### Calculated band gap and lattice parameter a of crystals of space group P-4m2 that contain tellurium

The table below lists the band gap and lattice parameter a of 12 crystals of space group P-4m2 that contain tellurium, all calculated with PBEsol in GPAW 26.7.0.

```
crystal,band gap (eV),a (Å)
MgNiTe2,0.00,4.356
NaCuHgTe2,0.00,4.544
In3AgSb2Te2,0.00,4.569
Hf2SiGeTe2,0.00,3.701
NaCdCuTe2,0.28,4.503
NaIn3P2Te2,0.31,4.278
CdPbTe2,0.49,4.733
LiIn3P2Te2,0.71,4.269
ZnCd3Te4,0.75,4.494
Mg2ZnCdTe4,1.47,4.478
MgZnTe2,1.55,4.394
Mg2TeS,1.61,4.291
```

For this set of crystals, the band gap neither rises nor falls in any recognisable way with the lattice parameter a. As for the lattice parameter a, the two ends of the range are marked by CdPbTe2 with 4.733 Å and by Hf2SiGeTe2 with 3.701 Å.